The table lists the shear modulus, bulk modulus and transverse speed of sound of 8 crystals of space group Cm, calculated with SevenNet-l3i5 in SevenNet 0.13.0.

```json
[
  {"crystal": "Mg2SiGeO6", "shear modulus (GPa)": 69.03, "bulk modulus (GPa)": 113.9, "transverse speed of sound (km/s)": 4.29},
  {"crystal": "GdGa2InO6", "shear modulus (GPa)": 48.28, "bulk modulus (GPa)": 105.9, "transverse speed of sound (km/s)": 2.73},
  {"crystal": "Mg4TeSeS2", "shear modulus (GPa)": 16.83, "bulk modulus (GPa)": 44.3, "transverse speed of sound (km/s)": 2.42},
  {"crystal": "HfZnO3", "shear modulus (GPa)": 42.34, "bulk modulus (GPa)": 90.6, "transverse speed of sound (km/s)": 2.32},
  {"crystal": "Ta2Nb4S15", "shear modulus (GPa)": 18.83, "bulk modulus (GPa)": 36.7, "transverse speed of sound (km/s)": 2.14},
  {"crystal": "Ta2Nb4Se15", "shear modulus (GPa)": 17.32, "bulk modulus (GPa)": 39.3, "transverse speed of sound (km/s)": 1.76},
  {"crystal": "Cd6TeSe2S3", "shear modulus (GPa)": 13.85, "bulk modulus (GPa)": 47.2, "transverse speed of sound (km/s)": 1.66},
  {"crystal": "Cd3HgTeS3", "shear modulus (GPa)": 13.42, "bulk modulus (GPa)": 47.1, "transverse speed of sound (km/s)": 1.56}
]
```

The shear modulus is highest for Mg2SiGeO6, with 69.03 GPa, and lowest for Cd3HgTeS3, with 13.42 GPa. Where the transverse speed of sound is higher, the shear modulus is usually higher too. Take Mg4TeSeS2 and Ta2Nb4S15. The transverse speed of sound of Mg4TeSeS2 is higher, 2.42 km/s against 2.14 km/s, but its shear modulus, 16.83 GPa, is lower than that of Ta2Nb4S15, 18.83 GPa. The 3 crystals that contain oxygen have a mean shear modulus of 53.22 GPa. For the others, the mean is 16.05 GPa.

Calculations of this kind do not establish whether all of these crystals can be synthesized, and some of them exist only as theoretical structures.